We used UPET with PET-OMAD-S to calculate the volume per atom and density of 11 crystals of space group P6_222, and the table summarizes what came out.

```
crystal  volume per atom (Å³)  density (g/cm³)
MoSn2                    19.1            9.670
MoPb2                    21.7           13.000
TiSi2                    13.8            4.177
LaPt2B                   17.3           12.981
WSi2                     13.3            9.970
NbGe2                    15.9            8.306
NbSi2                    14.4            5.730
WPb2                     21.7           15.236
TaSi2                    14.3            9.171
TaAs2                    16.4           11.196
VSi2                     12.4            4.763
```

As a rule, though not in every case, the crystals with a higher density are also those with a larger volume per atom. WSi2 and NbGe2 go against this tendency: with a density of 9.970 g/cm³, WSi2 exceeds NbGe2 (8.306 g/cm³) in this respect, yet its volume per atom, 13.3 Å³, is smaller than that of NbGe2, 15.9 Å³. To obtain the density, the mean atomic mass is divided by the volume per atom. For masses in u and volumes in Å³, the factor 1.6605 converts the result to g/cm³. MoPb2 and LaPt2B differ little in density, at 13.000 g/cm³ and 12.981 g/cm³, but clearly in volume per atom, at 21.7 Å³ and 17.3 Å³. For the 5 crystals that contain silicon, the mean density comes to 6.762 g/cm³, and for the rest it comes to 11.732 g/cm³.